Summary of ionisation energy, band gap and electron affinity for films with (110) faces

Calculations with PBE+D3, carried out in Quantum ESPRESSO, provide the ionisation energy, band gap and electron affinity of the 11 films with (110) faces listed below. All crystal structures had been relaxed with PBEsol before the present calculations were made.

```json
[
  {"crystal": "In2PN(110)", "crystal structure": "–", "film": "8 Å, N at the surface", "ionisation energy (eV)": 4.8, "band gap (eV)": 0.2, "electron affinity (eV)": 4.6},
  {"crystal": "In2SbP(110)", "crystal structure": "–", "film": "8 Å, Sb at the surface", "ionisation energy (eV)": 4.2, "band gap (eV)": 0.5, "electron affinity (eV)": 3.7},
  {"crystal": "GeSn(110)", "crystal structure": "zinc blende", "film": "10.8 Å, H-capped", "ionisation energy (eV)": 4.4, "band gap (eV)": 0.5, "electron affinity (eV)": 3.9},
  {"crystal": "InAs(110)", "crystal structure": "zinc blende", "film": "10.8 Å", "ionisation energy (eV)": 4.8, "band gap (eV)": 0.7, "electron affinity (eV)": 4.2},
  {"crystal": "MgGeAs2(110)", "crystal structure": "I-42d", "film": "10.6 Å", "ionisation energy (eV)": 5.2, "band gap (eV)": 0.9, "electron affinity (eV)": 4.3},
  {"crystal": "AgCl(110)", "crystal structure": "rock salt", "film": "9.6 Å", "ionisation energy (eV)": 5.4, "band gap (eV)": 0.9, "electron affinity (eV)": 4.5},
  {"crystal": "AlAs(110)", "crystal structure": "zinc blende", "film": "16.1 Å", "ionisation energy (eV)": 5.3, "band gap (eV)": 1.0, "electron affinity (eV)": 4.3},
  {"crystal": "SnSe2(110)", "crystal structure": "I-42d", "film": "10.2 Å", "ionisation energy (eV)": 5.9, "band gap (eV)": 1.1, "electron affinity (eV)": 4.8},
  {"crystal": "In2AsP(110)", "crystal structure": "–", "film": "8 Å, As at the surface", "ionisation energy (eV)": 4.9, "band gap (eV)": 1.1, "electron affinity (eV)": 3.8},
  {"crystal": "InP(110)", "crystal structure": "–", "film": "8 Å, P at the surface", "ionisation energy (eV)": 5.2, "band gap (eV)": 1.3, "electron affinity (eV)": 3.9},
  {"crystal": "LiH(110)", "crystal structure": "rock salt", "film": "14.1 Å", "ionisation energy (eV)": 4.3, "band gap (eV)": 3.0, "electron affinity (eV)": 1.3}
]
```

The ionisation energy ranges from 4.2 eV for In2SbP(110) to 5.9 eV for SnSe2(110). As a rule, though not without exceptions, the crystals with the larger electron affinity are also those with the higher ionisation energy. This does not hold for In2PN(110) and InP(110). The electron affinity is 4.6 eV for In2PN(110) and 3.9 eV for InP(110), whereas the ionisation energy is 4.8 eV for In2PN(110) and 5.2 eV for InP(110), so that the ionisation energy of In2PN(110) is lower.